### Crystals of three elements: density and mean nearest-neighbour distance

The table below lists the density and mean nearest-neighbour distance of 14 crystals of three elements, calculated with r2SCAN in VASP.

| crystal | density (g/cm³) | mean nearest-neighbour distance (Å) |
|---|---|---|
| K3LiF4 (Pm-3m) | 2.43 | 2.577 |
| ScZrAl (P3m1) | 4.33 | 2.862 |
| LaTi3Si4 (Pm) | 4.60 | 2.537 |
| Ba3Zr2Te7 (I4/mmm) | 5.44 | 3.032 |
| LaTaTe4 (Cmc2_1) | 6.91 | 2.837 |
| Hf2SiN4 (P-3m1) | 7.88 | 1.875 |
| Fe2Te3Se (Pm) | 7.93 | 2.492 |
| Nb6SiPb (Pm-3) | 9.07 | 2.629 |
| Hf3TiO8 (Pmmm) | 9.56 | 2.132 |
| Ta2Nb4C3 (P-3m1) | 10.04 | 2.200 |
| Lu2BiN (P4/nmm) | 10.85 | 2.449 |
| Ta4Nb2N3 (Cm) | 13.13 | 2.150 |
| HfWN2 (P-6) | 14.08 | 2.091 |
| Ta6CN2 (C2/m) | 15.34 | 2.179 |

As a rule, though with some exceptions, the crystals with the larger mean nearest-neighbour distances have the lower densities. Not every pair follows the pattern. For Lu2BiN and Hf2SiN4, the mean nearest-neighbour distances are 2.449 Å and 1.875 Å, so Lu2BiN has the larger mean nearest-neighbour distance, yet the densities are 10.85 g/cm³ and 7.88 g/cm³, and the density of Lu2BiN is the higher one. Ba3Zr2Te7 and K3LiF4 form a further exception. The mean nearest-neighbour distance of Ba3Zr2Te7 is larger (3.032 Å versus 2.577 Å), while its density (5.44 g/cm³) is higher than that of K3LiF4 (2.43 g/cm³). Although their mean nearest-neighbour distances are close (2.200 Å for Ta2Nb4C3, 2.179 Å for Ta6CN2), the densities of Ta2Nb4C3 and Ta6CN2 differ clearly: 10.04 g/cm³ against 15.34 g/cm³. Among these crystals, Ba3Zr2Te7 has the largest mean nearest-neighbour distance, at 3.032 Å, and Hf2SiN4 the smallest, at 1.875 Å.